Crystals that contain aluminium, calculated volume per atom and band gap

This table holds calculated values of the volume per atom and band gap for 8 crystals that contain aluminium. All calculations used PBE+D3 and were run in SIESTA.

```json
[
  {"crystal": "AlGa3SbAs2P", "structure": "Pm", "volume per atom (Å³)": 24.272, "band gap (eV)": 0.4},
  {"crystal": "InAlSb2", "structure": "R3m", "volume per atom (Å³)": 32.680, "band gap (eV)": 0.4},
  {"crystal": "AlIn2N3", "structure": "I-4m2", "volume per atom (Å³)": 14.012, "band gap (eV)": 0.5},
  {"crystal": "GaAlAs2", "structure": "P3m1", "volume per atom (Å³)": 23.613, "band gap (eV)": 0.7},
  {"crystal": "Al3InAs4", "structure": "P-43m", "volume per atom (Å³)": 24.777, "band gap (eV)": 1.3},
  {"crystal": "Al2S3", "structure": "R-3c", "volume per atom (Å³)": 17.473, "band gap (eV)": 2.4},
  {"crystal": "Al2O3", "structure": "Cmcm", "volume per atom (Å³)": 8.297, "band gap (eV)": 4.2},
  {"crystal": "Al2O3", "structure": "I4/mmm", "volume per atom (Å³)": 12.192, "band gap (eV)": 4.3}
]
```

As a rule, the volume per atom tends to be smaller where the band gap is larger. Against the tendency, the volume per atom of Al3InAs4 is larger than that of AlIn2N3 (24.777 Å³ against 14.012 Å³), even though Al3InAs4 has the larger band gap (1.3 eV against 0.5 eV).

Keep in mind that PBE+D3 usually gives band gaps that are smaller than measured.